Crystals of space group C2: longitudinal speed of sound and transverse speed of sound

Calculations with PET-MAD-S 1.6 in UPET give the longitudinal speed of sound and transverse speed of sound of the 17 crystals of space group C2 shown in the table.

```
crystal        longitudinal speed of sound (km/s)  transverse speed of sound (km/s)
Cu3AuSn4                                      3.6                             1.720
Rb3NaH4                                       3.2                             1.965
CdCu2SnSe2S2                                  4.1                             2.013
MgAlInTe2S2                                   3.8                             2.089
Cd2Sn2AsP3                                    4.3                             2.274
AlInCu2W4O16                                  5.0                             2.565
Mg2GeSnAs2P2                                  5.0                             2.690
Zn2Cu2SiSn3P8                                 5.2                             2.772
Zn3CuSiSn3P8                                  5.4                             3.019
Ta3NbP4                                       5.5                             3.148
ScAlGa2In4N8                                  6.4                             3.432
Nb4As3P                                       6.1                             3.449
ZrTiSi2Ge2                                    6.1                             3.640
Ta2Nb2P3N                                     6.4                             3.729
ZrTi3Si4Ge4                                   6.3                             3.828
TaNb2CN2                                      7.2                             4.411
Si5C7                                        12.4                             7.753
```

Crystals with a higher transverse speed of sound tend to have a higher longitudinal speed of sound as well. Compare ZrTiSi2Ge2 and ScAlGa2In4N8: the transverse speed of sound is 3.640 km/s for ZrTiSi2Ge2 and 3.432 km/s for ScAlGa2In4N8, so ZrTiSi2Ge2 has the higher transverse speed of sound. Its longitudinal speed of sound, however, is lower: 6.1 km/s against 6.4 km/s.